# Table of surface energy and net spin moment per atom for films that contain vanadium

The table covers 8 films that contain vanadium. Its columns give the surface energy and net spin moment per atom. Every value comes from a calculation with PBEsol in the unnamed plane-wave code.

| crystal | crystal structure | film | surface energy (J/m²) | net moment per atom (μB) |
|---|---|---|---|---|
| VCr2As2I2(001) | C2/m | 6.1 Å | 0.1 | 1.28 |
| TiVO4(010) | Pc | 9.1 Å | 0.7 | 0.17 |
| Nb2VWO8(010) | Cmm2 | 10.2 Å | 1.0 | 0.16 |
| Mg4VO5(001) | I4/m | 8.5 Å | 1.1 | 0.29 |
| VCrAs2(110) | Pmc2_1 | 14.4 Å | 1.5 | 0.07 |
| VCo6Ge6(10-11) | P6/mmm | 3.7 Å | 1.7 | 0.38 |
| V2AlFe3(110) | P4/mmm | 8.0 Å | 2.7 | 0.00 |
| V8Au(100) | I4/mmm | 8.9 Å | 3.1 | 0.33 |

VCr2As2I2(001) has the largest net spin moment per atom in the table, at 1.28 μB. V2AlFe3(110) has the smallest, at 0.00 μB. The table shows no clear relation between the surface energy and the net spin moment per atom.